### Table of crystals of the CsCl type that contain zinc with elastic constant C12, elastic constant C11 and density of states near the Fermi level

We calculated the elastic constant C12, elastic constant C11 and density of states near the Fermi level of 6 crystals of the CsCl type that contain zinc. The method was PBE. The calculations ran in Quantum ESPRESSO 7.5.

```
crystal,C12 (GPa),C11 (GPa),DOS within 0.2 eV of the Fermi level (states/eV per atom)
LaZn,37.4,69.3,1.063
YZn,46.6,91.4,1.125
ZnAg,93.2,100.2,0.250
MnZn,111.2,93.3,0.544
ZnCu,114.9,125.6,0.252
ZnAu,115.8,125.7,0.237
```

No crystal in the table has a density of states near the Fermi level above that of YZn, which is 1.125 states/eV per atom. No crystal has one below that of ZnAu, which is 0.237 states/eV per atom. As a rule, a higher density of states near the Fermi level goes with a lower elastic constant C11 in this table.

An exception is YZn. Its density of states near the Fermi level of 1.125 states/eV per atom is higher than the 1.063 states/eV per atom of LaZn. Its elastic constant C11 of 91.4 GPa is higher than the 69.3 GPa of LaZn. The density of states near the Fermi level falls steadily in the series ZnCu 0.252 states/eV per atom, ZnAg 0.250 states/eV per atom, ZnAu 0.237 states/eV per atom. Here one element is replaced by heavier members of its group. The density of states near the Fermi level of ZnAg is 0.250 states/eV per atom, close to the 0.252 states/eV per atom of ZnCu. Yet the elastic constant C11 of ZnAg is 100.2 GPa, while that of ZnCu is 125.6 GPa.